The rows hold 17 crystals that contain silicon. Their mean nearest-neighbour distance and density are calculated values, obtained with PET-OMat-S in UPET. Unlike the other values, mean atomic mass is taken directly from the formula.

```
crystal	structure	mean atomic mass (u)	mean nearest-neighbour distance (Å)	density (g/cm³)
SrScSi2Sn2	Amm2	71.03	2.8996	4.948
SiSn2Pb	R3m	118.18	2.7161	5.779
Si2Sn3	Cm	82.46	2.5964	4.626
ZrTiSiGe	P2_1/m	59.95	2.5942	5.859
Zr2Ti2Si3Ge	Pm	54.38	2.5662	5.388
IrRuSi4	R-3m	67.61	2.4600	7.224
ZrNiSi2	P4mm	51.52	2.4404	5.629
TiPdSi2	P2_1/m	52.61	2.4359	5.765
PtSiC	half-Heusler	78.39	2.3742	9.477
TiCoNiSi6	P3m1	37.11	2.3437	4.334
Co2NiRuSi8	C2/m	41.86	2.3324	5.113
Co2Si	Pnma	48.65	2.3040	7.584
ZnSiS3	R3c	37.93	2.3029	3.638
Si5Sn2C	Cmm2	48.73	2.2170	3.902
SrAlSiH	P3m1	35.92	2.1239	3.121
Si2PbC3	P6_3mc	49.90	1.9386	6.380
SiGeO4	Ima2	27.45	1.6592	2.179
```

- At the top for mean nearest-neighbour distance stands SrScSi2Sn2, with 2.8996 Å. At the bottom stands SiGeO4, with 1.6592 Å.
- Where the mean nearest-neighbour distance is larger, the mean atomic mass is mostly higher too.
- TiCoNiSi6 and Si2PbC3 go against this. TiCoNiSi6 has the larger mean nearest-neighbour distance (2.3437 Å against 1.9386 Å) but the lower mean atomic mass (37.11 u against 49.90 u).
- PtSiC and Co2NiRuSi8 have nearly the same mean nearest-neighbour distance, 2.3742 Å and 2.3324 Å. Their mean atomic mass differs clearly, 78.39 u against 41.86 u.